### Results of a calculation of minimum direct gaps for crystals of four elements

In a series of GPAW calculations with GLLB-SC, the minimum direct gaps were determined for 11 crystals of four elements, and the table summarizes the outcome. As a preliminary step, the crystal structures had been relaxed with r2SCAN, and these structures were then used unchanged. The mean atomic mass in the table is not a result of the calculations but follows directly from the chemical formula.

```
crystal      structure  mean atomic mass (u)  minimum direct gap (eV)
Ti2SiSnO8         Pmmm                  30.9                    3.313
SrCaTi2O6       P4/mmm                  31.9                    4.163
Y2AlBN4             Cm                  34.0                    4.113
Mg3Zn3Cd2O8         Cm                  38.9                    2.176
Mg3Zn3SeS5        P3m1                  42.4                    3.328
HfTiPb2O6         I4mm                  73.7                    4.324
Sr2Hf2TeO5        I422                  74.0                    3.468
Sc2GaInSe6          R3                  74.8                    1.794
Ge2As2Te3S2         Cm                  82.4                    0.554
MgCdHg2S4         Pmm2                  83.3                    1.714
MgCdHg2Te4        Pmm2                 131.0                    0.804
```

On the whole, the minimum direct gap is smaller where the mean atomic mass is higher, even if not every pair of crystals follows this pattern. One pair that departs from this trend is HfTiPb2O6 and Ti2SiSnO8. Although the mean atomic mass of HfTiPb2O6 is higher (73.7 u compared with 30.9 u), its minimum direct gap of 4.324 eV is larger than the 3.313 eV found for Ti2SiSnO8. The calculated minimum direct gap reaches its largest value for HfTiPb2O6, namely 4.324 eV, and its smallest for Ge2As2Te3S2, namely 0.554 eV. It should be kept in mind that such calculations cannot tell whether each of these crystals can be made, and several are known only on paper.